Computed maximum atomic spin moment, density of states near the Fermi level and degree of spin polarisation near the Fermi level across crystals of space group I4/mmm

For 9 crystals of space group I4/mmm, the maximum atomic spin moment, density of states near the Fermi level and degree of spin polarisation near the Fermi level were calculated with r2SCAN using VASP 6.6.1, and the results are given below. The crystal structures were relaxed beforehand with a different method, PBEsol. Values of mean atomic mass follow from each formula and are not outputs of the calculations.

```
crystal,max. spin moment of an atom (μB),DOS within 0.2 eV of the Fermi level (states/eV per atom),degree of spin polarisation (%),mean atomic mass (u)
FePdPt2,3.41,0.682,17,138
Ca2FeCl2O2,3.28,0.197,69,34
NdMn2Si2,2.67,0.626,31,62
ZrGa2Fe2,2.62,0.613,22,68
Al2Co2Cu,1.49,0.703,60,47
LaCo2As2,0.98,0.471,1,81
CeGa2Ni2,0.84,1.001,11,79
CeAl4,0.73,1.360,58,50
SrCo2As2,0.63,0.557,21,71
```

- The degree of spin polarisation near the Fermi level generally runs against the mean atomic mass: a higher mean atomic mass mostly comes with a lower degree of spin polarisation near the Fermi level.
- FePdPt2 has a higher mean atomic mass than LaCo2As2 (138 u against 81 u), yet its degree of spin polarisation near the Fermi level is higher: 17 % against 1 %.
- Of all entries, Ca2FeCl2O2 has the highest degree of spin polarisation near the Fermi level, 69 %, and LaCo2As2 the lowest, 1 %.